Calculated density, formation energy and volume per atom for 12 crystals of space group I4/mmm are tabulated here. Method: SevenNet-0+D3(BJ), program: SevenNet. The mean atomic mass is not a calculated result. It follows from the formula.

```
crystal	mean atomic mass (u)	density (g/cm³)	formation energy (eV/atom)	volume per atom (Å³)
Ba4Zr2HfPbO12	65	7.15	-3.01	15.21
Ta2O5	63	5.48	-2.71	19.13
Ca3Ga2Cl2O5	34	4.05	-2.51	14.02
Nb2O5	38	3.23	-2.38	19.52
Ba3In2O6	67	6.29	-2.29	17.70
Li3Cl2F	18	2.21	-2.26	13.88
HgF	110	9.56	-1.20	19.08
KCuO	40	3.42	-1.00	19.22
RbCuO	55	4.26	-0.96	21.44
HgCl	118	7.03	-0.66	27.88
HgBr	140	7.62	-0.58	30.55
HgI	164	7.74	-0.47	35.15
```

Where the volume per atom is larger, the formation energy is higher in most cases. Not every pair follows this. For Ta2O5 the volume per atom is 19.13 Å³, for Li3Cl2F it is 13.88 Å³, yet the formation energy of Ta2O5, at −2.71 eV/atom, is lower than the −2.26 eV/atom of Li3Cl2F. A further exception: Nb2O5 has the larger volume per atom (19.52 Å³ against 19.08 Å³), yet its formation energy is lower than that of HgF (−2.38 eV/atom against −1.20 eV/atom). Nb2O5 and KCuO have nearly the same volume per atom (19.52 Å³ and 19.22 Å³), but their formation energy differs clearly: −2.38 eV/atom against −1.00 eV/atom. Averaged over the 4 crystals that contain mercury, the volume per atom is 28.16 Å³, against 17.52 Å³ for the remaining ones.